This page gives calculated density and volume per atom for 13 crystals of space group I4/mcm. The calculations were done in VASP at the PBE level. The mean atomic mass column is taken from the formula rather than from the calculations.

| crystal | mean atomic mass (u) | density (g/cm³) | volume per atom (Å³) |
|---|---|---|---|
| Na2N | 20.0 | 2.0 | 16.3 |
| Ta2Co | 140.3 | 15.0 | 15.6 |
| SnSe | 98.8 | 3.6 | 45.4 |
| BSe | 44.9 | 4.5 | 16.6 |
| GaSe3 | 76.7 | 5.5 | 23.2 |
| LiTiH3 | 11.6 | 2.2 | 8.8 |
| Zr2C | 64.8 | 7.1 | 15.2 |
| Pt2Te | 172.6 | 14.4 | 19.9 |
| Pr2B | 97.5 | 6.6 | 24.6 |
| TaN2 | 69.7 | 12.6 | 9.2 |
| TaInS3 | 78.4 | 6.0 | 21.8 |
| Al2Cu | 39.2 | 4.4 | 14.9 |
| Na2Nb | 46.3 | 2.6 | 29.3 |

There is a rough trend that the mean atomic mass is higher where the density is higher. Zr2C and SnSe do not follow this. The density of Zr2C is higher (7.1 g/cm³ versus 3.6 g/cm³), but its mean atomic mass of 64.8 u is lower than the 98.8 u of SnSe. SnSe is the less dense of the two even though its atoms are heavier. The reason is that they take up more room, with a volume per atom of 45.4 Å³ against 15.2 Å³ for Zr2C.